### Table of lattice parameter a, minimum optical phonon frequency, elastic constant C11 and longitudinal speed of sound for crystals of space group P4/mmm that contain phosphorus

None of the values in this table are measured. The lattice parameter a, minimum optical phonon frequency, elastic constant C11 and longitudinal speed of sound of these 8 crystals of space group P4/mmm that contain phosphorus come from PET-MAD-S 1.6 calculations carried out in UPET 0.3.1.

```json
[
  {"crystal": "V2PC", "a (Å)": 3.2003, "min. optical phonon at Γ (cm⁻¹)": -187.3, "C11 (GPa)": 345, "longitudinal speed of sound (km/s)": 8.26},
  {"crystal": "CuGePF", "a (Å)": 3.6786, "min. optical phonon at Γ (cm⁻¹)": -199.9, "C11 (GPa)": 126, "longitudinal speed of sound (km/s)": 5.33},
  {"crystal": "YSc2P3", "a (Å)": 3.8631, "min. optical phonon at Γ (cm⁻¹)": 67.7, "C11 (GPa)": 176, "longitudinal speed of sound (km/s)": 7.03},
  {"crystal": "CuSnPF", "a (Å)": 3.9477, "min. optical phonon at Γ (cm⁻¹)": 43.8, "C11 (GPa)": 97, "longitudinal speed of sound (km/s)": 4.64},
  {"crystal": "CuPbPF", "a (Å)": 4.0960, "min. optical phonon at Γ (cm⁻¹)": -81.5, "C11 (GPa)": 73, "longitudinal speed of sound (km/s)": 3.83},
  {"crystal": "In2SbP", "a (Å)": 4.1153, "min. optical phonon at Γ (cm⁻¹)": -59.8, "C11 (GPa)": 109, "longitudinal speed of sound (km/s)": 4.16},
  {"crystal": "LaYP2", "a (Å)": 4.1590, "min. optical phonon at Γ (cm⁻¹)": 100.9, "C11 (GPa)": 143, "longitudinal speed of sound (km/s)": 5.62},
  {"crystal": "Sr2PH", "a (Å)": 4.9862, "min. optical phonon at Γ (cm⁻¹)": -37.8, "C11 (GPa)": 91, "longitudinal speed of sound (km/s)": 4.79}
]
```

The highest longitudinal speed of sound in the table belongs to V2PC, at 8.26 km/s, and the lowest to CuPbPF, at 3.83 km/s. A higher elastic constant C11 usually goes with a higher longitudinal speed of sound in this table. This is a tendency, and it has exceptions. A counterexample is In2SbP, which has a higher elastic constant C11 than Sr2PH (109 GPa against 91 GPa) and still a longitudinal speed of sound that is lower (4.16 km/s against 4.79 km/s). If we split the table, the 3 crystals that contain fluorine average 4.60 km/s in longitudinal speed of sound, and the rest average 5.97 km/s. The series CuGePF 5.33 km/s, CuSnPF 4.64 km/s, CuPbPF 3.83 km/s swaps one element for its heavier neighbour in the same group, and the longitudinal speed of sound falls throughout.

Read the negative entries in this phonon table as imaginary frequencies. Where one appears, the structure as given is not stable.